The table lists distance to the site's neighbours and change in volume per atom for 10 point defects in crystals that contain copper. We compute all values with r2SCAN in the unnamed plane-wave code.

```
crystal,crystal structure,defect,mean distance to neighbours (Å),change in volume (%)
InCuO2,R-3m,6.25% S,1.9900,3.5
Cu2O,Pn-3m,6.25% Ge,2.1452,2.0
LaCu7O12,Im-3,"Cd-doped, cell of 40 atoms",2.1669,3.3
AlGaCu2S4,I-42m,6.25% Zn,2.3287,1.0
Cu2ZnSnS4,I-42m,"Pt-doped, cell of 40 atoms",2.3649,0.6
InCuSiSe4,I-4,"Ga-doped, cell of 35 atoms",2.4120,0.2
CoCuSn4,P4/mmm,"Ni-doped, cell of 24 atoms",2.6941,-1.2
Zr5CuPb3,P6_3/mcm,"Ni-doped, cell of 36 atoms",2.7065,0.0
CuAg5Sn2,Pm,25% Pb,3.0150,1.6
Mg6CuSb,Amm2,4.17% Cd,3.0997,-0.8
```

The change in volume per atom spans from -1.2 % for Ni-doped CoCuSn4 to 3.5 % for InCuO2 with 6.25% S. The table shows the change in volume per atom mostly running against the distance to the site's neighbours: larger distance to the site's neighbours, smaller change in volume per atom. CuAg5Sn2 with 25% Pb and Ga-doped InCuSiSe4 do not fit the tendency. With the larger distance to the site's neighbours (3.0150 Å against 2.4120 Å), CuAg5Sn2 with 25% Pb still has the larger change in volume per atom (1.6 % against 0.2 %).